Films with (010) faces: electron affinity and ionisation energy

This brief covers 14 films with (010) faces. For each, it gives electron affinity and ionisation energy. The values come from LDA calculations run in GPAW. These calculations start from structures relaxed with PBEsol.

| crystal | crystal structure | film | electron affinity (eV) | ionisation energy (eV) |
|---|---|---|---|---|
| HfO2(010) | P2_12_12 | 10.3 Å | 2.1 | 4.57 |
| BaSbBr(010) | Fdd2 | 12.8 Å | 3.6 | 3.67 |
| ZnBe2CdTe3Se(010) | Cm | 10.3 Å | 3.6 | 5.68 |
| Ga2AsP(010) | Cm | 17.6 Å | 4.1 | 5.23 |
| Bi2Se3(010) | Pnma | 8.2 Å | 4.3 | 5.44 |
| AlIn2P3(010) | Cc | 18.2 Å | 4.4 | 5.47 |
| HfSnS3(010) | Pnma | 5.5 Å | 4.4 | 5.91 |
| In4Te3O3(010) | Cm | 8.3 Å | 4.8 | 5.52 |
| AlIn4As2P3(010) | Cm | 6.2 Å | 4.8 | 5.35 |
| Nb2AsP(010) | Imm2 | 3.4 Å | 5.1 | 5.12 |
| Al2GaP3(010) | Imm2 | 5.8 Å | 5.1 | 5.63 |
| ZnCdO2(010) | Pmc2_1 | 12.0 Å | 5.6 | 6.01 |
| TiO2(010) | Pbca | 13.8 Å | 5.9 | 8.08 |
| GeSnO4(010) | Cmmm | 6.6 Å | 6.7 | 8.01 |

For ionisation energy, TiO2(010) leads with 8.08 eV. BaSbBr(010) comes last with 3.67 eV. The trend is positive. A higher ionisation energy usually comes with a larger electron affinity.

Not every pair fits. For ZnBe2CdTe3Se(010), the ionisation energy is 5.68 eV, higher than the 5.12 eV of Nb2AsP(010). Its electron affinity of 3.6 eV is smaller than the 5.1 eV of Nb2AsP(010). Of the crystals listed, 5 contain oxygen. On average, their ionisation energy is 6.44 eV. For the others it is 5.28 eV.